### A table of net spin moment per atom and formation energy for crystals of space group Imma

All values in the table are calculated results: the net spin moment per atom and formation energy of 9 crystals of space group Imma, obtained with PBE in VASP.

```
crystal,net moment per atom (μB),formation energy (eV/atom)
HfMnW,0.2,-0.195
AlCo,0.0,-0.281
VO2,0.3,-2.400
MnCoNiS4,0.3,-0.530
ReSnS4,0.1,-0.290
NaFe3Si2,0.8,-0.083
YCo3Si2,0.0,-0.724
CaMnSnO4,0.7,-1.960
Co2SnO4,0.9,-1.053
```

Knowing the net spin moment per atom of a crystal in this table does not tell us much about its formation energy. Of all the crystals in the table, NaFe3Si2 has the highest formation energy (-0.083 eV/atom) and VO2 the lowest (-2.400 eV/atom). For the 3 crystals in the table that contain oxygen, the mean formation energy comes to -1.804 eV/atom. For all the others it is -0.350 eV/atom.